The Debye temperature, c-axis Drude plasma energy and longitudinal speed of sound of crystals of space group I4/mmm

Calculations with PBE in VASP 6.6.1 yield the Debye temperature, c-axis Drude plasma energy and longitudinal speed of sound of the 16 crystals of space group I4/mmm in the table.

| crystal | elastic Debye temperature (K) | c-axis Drude plasma energy (eV) | longitudinal speed of sound (km/s) |
|---|---|---|---|
| Sn | 112.5 | 10.57 | 2.81 |
| Hf2Zn | 267.1 | 3.38 | 3.96 |
| HfH2 | 286.7 | 4.04 | 4.12 |
| BaZn2B2 | 308.1 | 3.19 | 4.35 |
| TiW2 | 268.9 | 4.41 | 4.52 |
| Mn2NiPt | 309.9 | 6.49 | 4.53 |
| Zr2Zn | 279.5 | 3.61 | 4.65 |
| TaW2 | 333.7 | 6.17 | 4.84 |
| Ti2Zn | 389.1 | 3.78 | 5.67 |
| HfAl3 | 460.1 | 4.58 | 5.86 |
| TiMo2 | 426.8 | 4.40 | 6.09 |
| HfTa2C3 | 570.8 | 6.96 | 6.49 |
| WSi2 | 604.9 | 2.96 | 6.97 |
| HfTi2N3 | 677.5 | 3.43 | 7.63 |
| HfTi2C3 | 700.8 | 3.25 | 7.81 |
| TiAl3 | 664.1 | 3.97 | 8.14 |

The longitudinal speed of sound of TiAl3, 8.14 km/s, is the highest in the table, and that of Sn, 2.81 km/s, is the lowest. A higher Debye temperature mostly goes with a higher longitudinal speed of sound. A counterexample is HfH2, whose Debye temperature of 286.7 K is higher than the 268.9 K of TiW2, while its longitudinal speed of sound, 4.12 km/s, is lower than the 4.52 km/s found for TiW2. BaZn2B2 likewise departs from the trend. With a higher Debye temperature than Zr2Zn (308.1 K against 279.5 K), it has a longitudinal speed of sound that is lower, 4.35 km/s against 4.65 km/s. For the 6 crystals that contain titanium, the longitudinal speed of sound averages 6.64 km/s. The remaining crystals average 4.86 km/s.